### Films that contain carbon and their calculated ionisation energy and minimum direct gap

The ionisation energy and minimum direct gap given here for 11 films that contain carbon were obtained by calculation, with PBEsol as the method and SIESTA as the code.

```
crystal           crystal structure                     film  ionisation energy (eV)  minimum direct gap (eV)
SnC(11-20)                 wurtzite          7.1 Å, H-capped                   4.730                     2.73
SiC(11-20)                 wurtzite         10.8 Å, H-capped                   5.011                     2.64
Y2SeC(11-20)                   R-3m                    3.7 Å                   3.198                     1.42
CsKPtC2(11-20)                    –  10 Å, Cs at the surface                   1.668                     0.96
Si2GeSnC2(11-20)               P3m1                    3.5 Å                   4.653                     0.91
Si3Ge2C(11-20)                 P3m1                    3.6 Å                   4.853                     0.71
SiSnC2(11-20)                   R3m                   10.0 Å                   4.907                     0.62
GePb2C(11-20)                   R3m                    4.0 Å                   4.349                     0.50
KNaPtC2(11-20)                    –  10 Å, Na at the surface                   3.096                     0.32
Si3GeC2(100)                   Imm2                    8.0 Å                   5.117                     0.29
In2CS(11-20)                   P3m1                    5.7 Å                   4.563                     0.23
```

No clear connection between the minimum direct gap and the ionisation energy can be seen in these results. Of the crystals in the table, SnC(11-20) has the largest minimum direct gap, at 2.73 eV, and In2CS(11-20) the smallest minimum direct gap, at 0.23 eV.